## A table of volume per atom, density and shortest interatomic distance for elemental crystals

We calculated the volume per atom, density and shortest interatomic distance for 12 elemental crystals and collected the results in the table below. The method was PBEsol, and the program was the unnamed code.

```
crystal        volume per atom (Å³)  density (g/cm³)  shortest distance (Å)
C (P4_32_12)                   5.54              3.6                  1.564
B (I4_132)                    12.43              1.4                  1.638
Ge (Ia-3)                     20.87              5.8                  2.454
Cd (R-3m)                     21.50              8.7                  3.015
Mo (diamond)                  22.08              7.2                  2.429
Sn (I4_1/amd)                 26.86              7.3                  3.022
Pb (fcc)                      30.03             11.5                  3.487
Y (R-3m)                      31.08              4.8                  3.485
Bi (Imma)                     32.39             10.7                  3.234
Y (diamond)                   39.85              3.7                  2.958
As (I4_132)                   41.10              3.0                  2.440
Sn (Im-3m)                    43.76              4.5                  2.852
```

When we sorted the crystals by shortest interatomic distance, the density mostly rose along with it: where the shortest interatomic distance was larger, the density was usually higher too. The trend did not hold for every pair. Y (diamond) had the larger shortest interatomic distance (2.958 Å against 2.429 Å), yet its density (3.7 g/cm³) was lower than that of Mo (7.2 g/cm³). Mo and As had nearly the same shortest interatomic distance (2.429 Å and 2.440 Å), but their density differed clearly: 7.2 g/cm³ against 3.0 g/cm³.